In this experiment the band gap, mean nearest-neighbour distance and energy above the bulk of 7 single layers were computed with LDA, and GPAW 26.7.0 was used for all runs. The table collects the results.

\begin{tabular}{lrrr}
\hline
crystal & band gap (eV) & mean nearest-neighbour distance (Å) & energy above the bulk (J/m²) \\
\hline
BN & 4.62 & 1.4360 & 0.16 \\
CeZrS2O2 & 0.94 & 2.3296 & 0.17 \\
WTeS & 1.37 & 2.4941 & 0.28 \\
SiC & 2.52 & 1.7740 & 0.29 \\
HfTe2 & 0.00 & 2.8343 & 0.30 \\
VS2 & 0.00 & 2.3097 & 0.35 \\
ZrTe2 & 0.00 & 2.8535 & 0.36 \\
\hline
\end{tabular}

In most pairs of crystals, the one with the higher energy above the bulk has the smaller band gap. The tendency does not hold for SiC compared with CeZrS2O2. With 0.29 J/m² its energy above the bulk is higher than the 0.17 J/m² of CeZrS2O2, while its band gap of 2.52 eV is larger than 0.94 eV. Splitting the table into the 3 crystals that contain tellurium and the rest gives mean band gap values of 0.46 eV and 2.02 eV.